The gap between filled and empty levels and maximum atomic spin moment of 11 manganese-doped crystals that contain oxygen were computed with r2SCAN. VASP was used for all runs, and the table shows the results.

| crystal | crystal structure | defect | gap between filled and empty levels (eV) | max. spin moment of an atom (μB) |
|---|---|---|---|---|
| Ta2O5 | C2/c | Mn-doped, cell of 28 atoms | 0.465 | 2.119 |
| PbTiO3 | P4mm | Mn-doped, cell of 40 atoms | 1.498 | 2.707 |
| Sc2Si2O7 | C2/m | Mn-doped, cell of 33 atoms | 1.192 | 3.754 |
| AlBO3 | R-3c | Mn-doped, cell of 40 atoms | 0.000 | 3.779 |
| InGaZnO4 | R3m | Mn-doped, cell of 49 atoms | 0.785 | 3.781 |
| AlCuO2 | R-3m | Mn-doped, cell of 28 atoms | 0.492 | 3.870 |
| Mg2Zn3O5 | Imm2 | Mn-doped, cell of 30 atoms | 0.997 | 4.404 |
| MgZnO2 | Cm | Mn-doped, cell of 36 atoms | 1.075 | 4.429 |
| MgZn3O4 | P3m1 | Mn-doped, cell of 32 atoms | 0.459 | 4.429 |
| Ti2GaCuO6 | R3 | Mn-doped, cell of 40 atoms | 0.000 | 4.434 |
| MgGeO3 | R-3 | Mn-doped, cell of 40 atoms | 2.281 | 4.509 |

With almost equal gaps between filled and empty levels (0.465 eV and 0.459 eV), Mn-doped Ta2O5 and Mn-doped MgZn3O4 still differ clearly in maximum atomic spin moment: 2.119 μB against 4.429 μB. In this table, the gap between filled and empty levels and the maximum atomic spin moment show no clear relation.